Mean nearest-neighbour distance, density of states near the Fermi level and Fermi velocity for a set of crystals that contain tungsten

For 9 crystals that contain tungsten, the mean nearest-neighbour distance, density of states near the Fermi level and Fermi velocity were calculated with r2SCAN using the unnamed plane-wave code. The values are given below. Unlike the other columns, the mean atomic mass is taken from the formula rather than from the calculations.

```
crystal               mean atomic mass (u)  mean nearest-neighbour distance (Å)  DOS within 0.2 eV of the Fermi level (states/eV per atom)  mean Fermi velocity (×10⁵ m/s)
WMoN (R3m)                            97.9                               2.1534                                                       0.52                           3.998
VWC2 (P-4m2)                          64.7                               1.9800                                                       0.59                           3.821
IrW (Cmmm)                           188.0                               2.6625                                                       0.69                           4.198
VWGe (I4mm)                          102.5                               2.6595                                                       0.88                           3.716
WMoSi (half-Heusler)                 102.6                               2.5803                                                       0.61                           5.805
HfWC (P3m1)                          124.8                               2.1848                                                       0.24                           2.391
TiWSi (P3m1)                          86.6                               2.5539                                                       0.47                           2.345
NbWC2 (Imm2)                          75.2                               2.1973                                                       0.55                           3.461
TiWC2 (Pmm2)                          63.9                               2.1726                                                       0.70                           2.834
```

The smallest mean nearest-neighbour distance is obtained for VWC2 (1.9800 Å) and the largest mean nearest-neighbour distance for IrW (2.6625 Å). A higher mean atomic mass mostly goes together with a larger mean nearest-neighbour distance in this table. A counterexample is given by WMoN and NbWC2. Although WMoN has the higher mean atomic mass (97.9 u against 75.2 u), a smaller mean nearest-neighbour distance is obtained for it (2.1534 Å against 2.1973 Å).